Using the unnamed code with PBE, maximum gap near the Fermi level and outward shift of the neighbours were calculated for 8 point defects in crystals that contain oxygen. The table gives the results.

| crystal | crystal structure | defect | max. gap near the Fermi level (eV) | mean outward shift of neighbours (Å) |
|---|---|---|---|---|
| SrMoO4 | I4_1/a | Sr vacancy, cell of 23 atoms | 3.5 | 0.12 |
| Sc2AsPO8 | I-4m2 | P-on-As antisite, cell of 48 atoms | 4.0 | -0.14 |
| InGaZnO4 | R3m | O vacancy (next to 3 Ga), cell of 27 atoms | 1.3 | -0.08 |
| SiO2 | C2 | O vacancy (site 8 of 8), cell of 23 atoms | 4.6 | -0.15 |
| La2Lu2Y2O9 | P3m1 | Lu-on-La antisite (site 2 of 2), cell of 45 atoms | 3.8 | -0.12 |
| ScGaIn2O6 | R3 | Ga-on-In antisite (site 2 of 2), cell of 40 atoms | 2.2 | -0.12 |
| AlGaIn2O6 | P-6m2 | In vacancy, cell of 39 atoms | 1.6 | 0.17 |
| La2O3 | P-3m1 | O vacancy (6-fold site), cell of 29 atoms | 3.0 | 0.07 |

In general, the maximum gap near the Fermi level falls as the outward shift of the neighbours rises, with a few departures. Not every pair fits. The Sr vacancy in SrMoO4 has 0.12 Å for the outward shift of the neighbours and the O vacancy in InGaZnO4 has -0.08 Å, but the maximum gap near the Fermi level of the Sr vacancy in SrMoO4 (3.5 eV) is larger than that of the O vacancy in InGaZnO4 (1.3 eV).

Mean maximum gap near the Fermi level: 1.7 eV for the 3 crystals that contain indium, 3.8 eV for all others. At 4.6 eV, the maximum gap near the Fermi level of the O vacancy in SiO2 is the largest in the set, while the O vacancy in InGaZnO4 sits at the bottom with 1.3 eV.